Computed effective hole mass and minimum direct gap of crystals that contain antimony

For 6 crystals that contain antimony, the effective hole mass and minimum direct gap given below were calculated with PBE+D3 using SIESTA 5.4.2. The calculations start from structures that had already been relaxed with PBE. The mean atomic mass is determined by the formula and is independent of the calculations.

```
crystal        structure  hole mass (mₑ)  minimum direct gap (eV)  mean atomic mass (u)
Al10SbAsP8            Pm           0.318                      0.4                 35.71
Al5Sb2As3             C2           0.235                      1.6                 60.32
Na2Pb6BiSbO12        R-3           1.139                      1.2                 82.36
Na2Ca6BiSbO12        R-3           2.379                      2.2                 36.78
Ba6Na2BiSbO12        R-3           2.543                      2.0                 63.30
Ga10SbAsP8            Pm           0.189                      0.4                 57.09
```

Crystals with a larger effective hole mass generally have a larger minimum direct gap as well. Take Al10SbAsP8 and Al5Sb2As3. The effective hole mass of Al10SbAsP8 is larger, 0.318 mₑ against 0.235 mₑ, but its minimum direct gap, 0.4 eV, is smaller than that of Al5Sb2As3, 1.6 eV. The effective hole mass ranges from 0.189 mₑ for Ga10SbAsP8 to 2.543 mₑ for Ba6Na2BiSbO12.